Computed band gap and formation energy for crystals of four elements

Take 10 crystals of four elements. Their band gap and formation energy, as listed below, were obtained from RPBE calculations in SIESTA. The mean atomic mass is not a calculated result. It follows directly from the formula.

| crystal | structure | mean atomic mass (u) | band gap (eV) | formation energy (eV/atom) |
|---|---|---|---|---|
| LaSc2BiO6 | R32 | 53 | 1.830 | -2.8054 |
| HfTiSi2O8 | Immm | 34 | 1.338 | -2.7094 |
| Sr2TiSnO6 | P4/mmm | 44 | 1.778 | -2.6229 |
| HfNbV2O8 | P2 | 42 | 0.000 | -2.5701 |
| Rb2CdHgF6 | Fm-3m | 60 | 2.105 | -2.4708 |
| ZrHfAsC | P3m1 | 89 | 0.000 | -0.8141 |
| ZrTiSiGe | Pm | 60 | 0.000 | -0.7031 |
| Zn3Be3Se5S | P3m1 | 54 | 2.138 | -0.6849 |
| TiTaPtRu | Pmmm | 131 | 0.000 | -0.5671 |
| CdPbTeSe | P3m1 | 132 | 0.665 | -0.4767 |

- In the table, CdPbTeSe has the highest formation energy. That value is -0.4767 eV/atom. At the other end sits LaSc2BiO6, with -2.8054 eV/atom.
- Put the formation energy next to the mean atomic mass. Where the formation energy is higher, the mean atomic mass is mostly higher as well.
- HfNbV2O8 and LaSc2BiO6 break the pattern. The formation energy of HfNbV2O8 is higher: -2.5701 eV/atom against -2.8054 eV/atom. But its mean atomic mass is lower: 42 u against 53 u.
- Now split the table. 4 crystals contain oxygen. Their mean formation energy is -2.6770 eV/atom. The others average -0.9528 eV/atom.

RPBE usually underestimates band gaps compared with measurements.